Calculations with VASP at the PBEsol level yielded the volume per atom, longitudinal speed of sound, Debye temperature and Poisson's ratio reported below for 11 crystals of four elements.

| crystal | structure | volume per atom (Å³) | longitudinal speed of sound (km/s) | elastic Debye temperature (K) | Poisson's ratio |
|---|---|---|---|---|---|
| CsMg4As2P | P4/mmm | 25.7 | 4.2 | 278.75 | 0.216 |
| BaSr3Sb2O | I4mm | 31.1 | 3.9 | 237.58 | 0.238 |
| Y2ScAlN4 | C2/m | 12.1 | 8.1 | 672.62 | 0.247 |
| Y2ScAlN4 | R-3m | 12.0 | 8.1 | 674.64 | 0.250 |
| HfNbV2N4 | P3m1 | 9.6 | 7.8 | 693.85 | 0.258 |
| InBAsN | R3m | 14.8 | 5.9 | 446.79 | 0.269 |
| Ga4In2Sb3As3 | P3m1 | 27.5 | 4.1 | 254.16 | 0.271 |
| Al2GaIn2P5 | Cm | 22.2 | 5.9 | 386.14 | 0.277 |
| B3AsPN | P3m1 | 10.4 | 8.6 | 723.70 | 0.282 |
| Cd4TeSeS2 | Cm | 27.8 | 3.7 | 185.45 | 0.368 |
| MgZn2CdO4 | I-42m | 12.8 | 5.7 | 358.18 | 0.380 |

Across the table, the volume per atom generally runs opposite to the Debye temperature: where the Debye temperature is higher, the volume per atom is usually smaller. Not all pairs follow the trend. For BaSr3Sb2O, the Debye temperature is higher than for Cd4TeSeS2 (237.58 K against 185.45 K), while the volume per atom of BaSr3Sb2O (31.1 Å³) is larger than that of Cd4TeSeS2 (27.8 Å³). The largest volume per atom in the table is found for BaSr3Sb2O, at 31.1 Å³, and the smallest for HfNbV2N4, at 9.6 Å³.